**Films with (11-20) faces that contain nitrogen and their calculated mean nearest-neighbour distance, density of states near the Fermi level, surface energy and work function**

The mean nearest-neighbour distance, density of states near the Fermi level, surface energy and work function of the 8 films with (11-20) faces that contain nitrogen in the following table are calculated values, obtained with PBEsol as implemented in the unnamed plane-wave code.

| crystal | crystal structure | film | mean nearest-neighbour distance (Å) | DOS within 0.2 eV of the Fermi level (states/eV per atom) | surface energy (J/m²) | work function (eV) |
|---|---|---|---|---|---|---|
| ZrHfTiN3(11-20) | P3m1 | 4.7 Å | 2.13 | 0.617 | 3.0 | 3.3 |
| HfWN2(11-20) | P-6m2 | 4.4 Å | 2.08 | 0.778 | 2.8 | 4.1 |
| YZrN2(11-20) | R-3m | 13.2 Å | 2.24 | 0.295 | 2.6 | 2.3 |
| TiCrCN(11-20) | R3m | 8.9 Å | 1.91 | 0.560 | 2.6 | 3.9 |
| HfMoN2(11-20) | P-6m2 | 5.9 Å | 2.06 | 0.898 | 1.9 | 4.0 |
| Ti3AlN4(11-20) | P3m1 | 4.8 Å | 1.88 | 0.365 | 1.7 | 3.4 |
| TaMoCN(11-20) | P-6m2 | 7.2 Å | 2.05 | 0.361 | 1.4 | 3.8 |
| ScCu2N2Cl(11-20) | P-6m2 | 6.3 Å | 1.99 | 0.745 | 0.6 | 4.7 |

There is a general tendency for the work function to be larger in crystals whose density of states near the Fermi level is higher. This is not without exceptions. ZrHfTiN3(11-20), whose density of states near the Fermi level of 0.617 states/eV per atom is higher than that of TaMoCN(11-20) (0.361 states/eV per atom), has a work function of 3.3 eV, which is smaller than the 3.8 eV of TaMoCN(11-20). HfMoN2(11-20) and ScCu2N2Cl(11-20) likewise depart from the tendency, since HfMoN2(11-20) has the higher density of states near the Fermi level (0.898 states/eV per atom versus 0.745 states/eV per atom) while its work function of 4.0 eV is smaller than the 4.7 eV found for ScCu2N2Cl(11-20). The work function is largest for ScCu2N2Cl(11-20), at 4.7 eV, and smallest for YZrN2(11-20), at 2.3 eV.